### Table of longitudinal speed of sound, volume per atom and Poisson's ratio for crystals of space group P-4m2 that contain silicon

Below are 9 crystals of space group P-4m2 that contain silicon. For each, the longitudinal speed of sound, volume per atom and Poisson's ratio were calculated. The calculations used MACE-MPA-0 in MACE.

| crystal | longitudinal speed of sound (km/s) | volume per atom (Å³) | Poisson's ratio |
|---|---|---|---|
| NbSiC2 | 6.278 | 12.179 | 0.377 |
| Si3Pb | 4.239 | 25.108 | 0.325 |
| SiC3 | 11.403 | 8.150 | 0.202 |
| Si2GeSn | 5.128 | 24.545 | 0.313 |
| MoSiC2 | 6.791 | 11.552 | 0.305 |
| Si3Ge | 6.750 | 21.069 | 0.260 |
| V6NiSi | 6.504 | 12.604 | 0.291 |
| Si3Sn | 5.760 | 23.977 | 0.312 |
| Lu2TaNbSi4O16 | 7.295 | 11.122 | 0.300 |

Crystals with a higher Poisson's ratio mostly have a lower longitudinal speed of sound. Check NbSiC2 and Si2GeSn for yourself. NbSiC2 has the higher Poisson's ratio (0.377, against 0.313 for Si2GeSn), yet its longitudinal speed of sound (6.278 km/s) is higher than that of Si2GeSn (5.128 km/s).